The data set covers 6 films with (110) faces. For each crystal it gives minimum direct gap and ionisation energy, calculated with PBE using Quantum ESPRESSO 7.5. Geometries were taken from an LDA relaxation done beforehand.

| crystal | crystal structure | film | minimum direct gap (eV) | ionisation energy (eV) |
|---|---|---|---|---|
| LuYN2(110) | P4/mmm | 7.1 Å | 0.28 | 3.1 |
| IrSbS(110) | Pmn2_1 | 12.1 Å | 0.37 | 4.9 |
| ScInN2(110) | P4/mmm | 11.3 Å | 0.77 | 3.7 |
| GaCuSe2(110) | I-42d | 7.8 Å | 1.20 | 5.0 |
| AlP(110) | zinc blende | 3.8 Å | 2.43 | 6.0 |
| ZrSiO4(110) | I4_1/amd | 9.3 Å | 4.54 | 7.8 |

Crystals with a higher ionisation energy mostly have a larger minimum direct gap as well. IrSbS(110) and ScInN2(110) run against this tendency. The ionisation energy of IrSbS(110) is higher, at 4.9 eV against 3.7 eV. Yet its minimum direct gap is smaller, at 0.37 eV against 0.77 eV.